### Calculated formation energy, lattice parameter a and density of crystals of the Cu3Au type

This table collects calculated formation energy, lattice parameter a and density for 9 crystals of the Cu3Au type, obtained with r2SCAN+rVV10 as implemented in VASP. Unlike the other columns, the mean atomic mass follows from the formula alone and was not calculated.

```
crystal,mean atomic mass (u),formation energy (eV/atom),a (Å),density (g/cm³)
TiPt3,158.28,-0.92,3.92,17.52
MnPt3,160.04,-0.52,3.90,17.89
InPd3,108.52,-0.47,3.99,11.35
MnPd3,93.55,-0.37,3.89,10.56
MnNi3,57.75,-0.21,3.54,8.65
Ag3Pd,107.51,-0.07,4.03,10.89
MgTi3,41.98,0.17,4.14,3.92
Al3Pb,72.04,0.37,4.34,5.86
Ag3Ru,106.17,0.60,4.01,10.92
```

- On the whole, the mean atomic mass runs against the formation energy, with a higher formation energy usually accompanied by a lower mean atomic mass.
- One case against the tendency: Ag3Ru, with a higher formation energy than MnNi3 (0.60 eV/atom against −0.21 eV/atom), has a mean atomic mass of 106.17 u, which is higher than the 57.75 u of MnNi3.
- The formation energy falls steadily along MnNi3 −0.21 eV/atom, MnPd3 −0.37 eV/atom, MnPt3 −0.52 eV/atom, where a single element is replaced by the next one down its group.